### Crystals with the Heusler structure: minimum optical phonon frequency and Drude plasma energy

The table below lists minimum optical phonon frequency and Drude plasma energy for 19 crystals with the Heusler structure, calculated with PBEsol in the unnamed plane-wave code.

\begin{tabular}{lrr}
\hline
crystal & min. optical phonon at Γ (cm⁻¹) & Drude plasma energy (eV) \\
\hline
AlCu2Ru & 184 & 4.81 \\
AlGaNi2 & 160 & 7.27 \\
TaNb2W & 146 & 8.70 \\
Ti2AlRu & 141 & 3.15 \\
TiTaNb2 & 132 & 7.93 \\
PtWGe2 & 131 & 5.06 \\
LiPd2Ge & 130 & 7.03 \\
TiTaCu2 & 127 & 3.65 \\
Al2NiPt & 121 & 7.29 \\
Al2CuIr & 120 & 7.19 \\
In2CoCu & 107 & 5.72 \\
MgScCu2 & 99 & 5.59 \\
TaNbSi2 & 97 & 6.07 \\
Al2CuAg & 94 & 7.60 \\
Hf2AlCu & 91 & 2.54 \\
Ti2TaW & 82 & 7.79 \\
In2NiAg & 81 & 6.72 \\
RuWGe2 & 63 & 6.19 \\
Ir2SiGe & 61 & 6.88 \\
\hline
\end{tabular}

The Drude plasma energy ranges from 2.54 eV for Hf2AlCu to 8.70 eV for TaNb2W. The Drude plasma energy does not follow the minimum optical phonon frequency in any evident way here. The minimum optical phonon frequency of TiTaNb2 is 132 cm⁻¹ and that of PtWGe2 is 131 cm⁻¹, almost equal. Their Drude plasma energy, however, differs clearly: 7.93 eV against 5.06 eV. The 3 crystals that contain ruthenium have a mean Drude plasma energy of 4.72 eV. The others have a mean of 6.44 eV.